## Calculated minimum direct gap, ionisation energy and mean nearest-neighbour distance of films with (100) faces

For 7 films with (100) faces, the minimum direct gap, ionisation energy and mean nearest-neighbour distance were computed at the r2SCAN+rVV10 level with the unnamed code. The results are collected in the table.

```
crystal,crystal structure,film,minimum direct gap (eV),ionisation energy (eV),mean nearest-neighbour distance (Å)
PbSe2(100),I4/mcm,12.8 Å,0.68,4.9,2.61
InTlS2(100),I4/mcm,11.6 Å,1.36,6.1,2.69
GaAg2BS4(100),I-4,5.5 Å,1.90,5.6,2.09
Mg2AlAgS4(100),I-42m,14.2 Å,2.10,6.5,2.31
KLaTiO4(100),P4/nmm,5.7 Å,3.01,4.5,2.09
ZrTiO4(100),Pmma,9.7 Å,3.10,6.7,1.94
ThHfSi2O8(100),I-4m2,10.3 Å,4.87,7.3,1.73
```

The largest mean nearest-neighbour distance in the table is found for InTlS2(100) (2.69 Å), the smallest for ThHfSi2O8(100) (1.73 Å). Crystals with a larger mean nearest-neighbour distance tend to have a smaller minimum direct gap. Against this trend, the minimum direct gap of InTlS2(100) (1.36 eV) is larger than that of PbSe2(100) (0.68 eV), even though the mean nearest-neighbour distance of InTlS2(100) (2.69 Å) is larger than that of PbSe2(100) (2.61 Å).